Maximum atomic spin moment and mean nearest-neighbour distance of crystals of space group I-4m2

The table covers 11 crystals of space group I-4m2. Each row gives maximum atomic spin moment and mean nearest-neighbour distance as calculated with PBE, using VASP.

```
crystal	max. spin moment of an atom (μB)	mean nearest-neighbour distance (Å)
CdNi4HgO8	0.7	1.984
SrCoNiAs2	0.9	2.542
TiNbCoSi2	0.9	2.453
MnN	1.6	1.863
FeCoNi2	2.7	2.491
TaCrO4	2.8	1.993
Li2InFeSe4	3.3	2.611
MnCuSb	3.9	2.638
MnS	4.0	2.374
MnTe	4.1	2.714
SmGa3Cu	5.4	2.673
```

On the whole, the maximum atomic spin moment rises with the mean nearest-neighbour distance: where the mean nearest-neighbour distance is larger, the maximum atomic spin moment tends to be larger too. Against this tendency, SrCoNiAs2 has a larger mean nearest-neighbour distance than TaCrO4 (2.542 Å against 1.993 Å) and yet a smaller maximum atomic spin moment (0.9 μB against 2.8 μB). Another exception comes from FeCoNi2 and MnS. The mean nearest-neighbour distance of FeCoNi2 is larger, at 2.491 Å compared with 2.374 Å for MnS, but FeCoNi2 still shows a maximum atomic spin moment of 2.7 μB, which is smaller than the 4.0 μB of MnS. Compare CdNi4HgO8 and TaCrO4. Their mean nearest-neighbour distance is nearly equal, 1.984 Å against 1.993 Å, yet the maximum atomic spin moment is 0.7 μB for the one and 2.8 μB for the other.